## Films that contain palladium: calculated density of states near the Fermi level and work function

For 7 films that contain palladium I calculated the density of states near the Fermi level and work function with PBE, running the calculations in VASP. The results are in the table that follows. Before these calculations, I relaxed the crystal structures with PBEsol.

| crystal | crystal structure | film | DOS within 0.2 eV of the Fermi level (states/eV per atom) | work function (eV) |
|---|---|---|---|---|
| Pd3P(010) | – | 7 Å, Pd at the surface | 0.4 | 4.70 |
| PdPtGe2(100) | Pmn2_1 | 5.5 Å | 0.5 | 4.54 |
| PdPb2(101) | I4/mcm | 11.1 Å | 0.5 | 3.98 |
| Pd4Se(001) | P-42_1c | 11.3 Å | 0.6 | 4.73 |
| InPd3(100) | I4/mmm | 6.1 Å | 0.7 | 4.65 |
| Fe2CoPd(110) | P4/mmm | 3.8 Å | 0.9 | 4.62 |
| TiZn2Pd(110) | P4/mmm | 4.2 Å | 0.9 | 4.37 |

Knowing the density of states near the Fermi level of a crystal in this table tells me little about its work function.